# Crystals that contain silicon: mean nearest-neighbour distance and band gap

This page gathers mean nearest-neighbour distance and band gap for 8 crystals that contain silicon. None of these numbers are measured. They come from PBEsol+D3(BJ) calculations run in Quantum ESPRESSO 7.5.

<table>
<tr><th>crystal</th><th>mean nearest-neighbour distance (Å)</th><th>band gap (eV)</th></tr>
<tr><td>AuSi2P3 (Imm2)</td><td>2.242</td><td>0.00</td></tr>
<tr><td>CuSi2P3 (Imm2)</td><td>2.210</td><td>0.00</td></tr>
<tr><td>SiC (zinc blende)</td><td>1.875</td><td>1.23</td></tr>
<tr><td>Cd4SiGeO8 (P3m1)</td><td>1.871</td><td>1.13</td></tr>
<tr><td>Mg4SiGeO8 (P3m1)</td><td>1.800</td><td>4.06</td></tr>
<tr><td>SiO2 (rutile)</td><td>1.762</td><td>5.57</td></tr>
<tr><td>SiO2 (Ama2)</td><td>1.619</td><td>5.82</td></tr>
<tr><td>SiO2 (P6_222)</td><td>1.613</td><td>5.59</td></tr>
</table>

The 5 crystals that contain oxygen have a mean band gap of 4.43 eV. For the others the mean is 0.41 eV. Crystals with a larger band gap tend to have a smaller mean nearest-neighbour distance, though not in every case. Compare SiC with Cd4SiGeO8: SiC has a larger band gap (1.23 eV versus 1.13 eV), and still its mean nearest-neighbour distance of 1.875 Å is larger than the 1.871 Å of Cd4SiGeO8.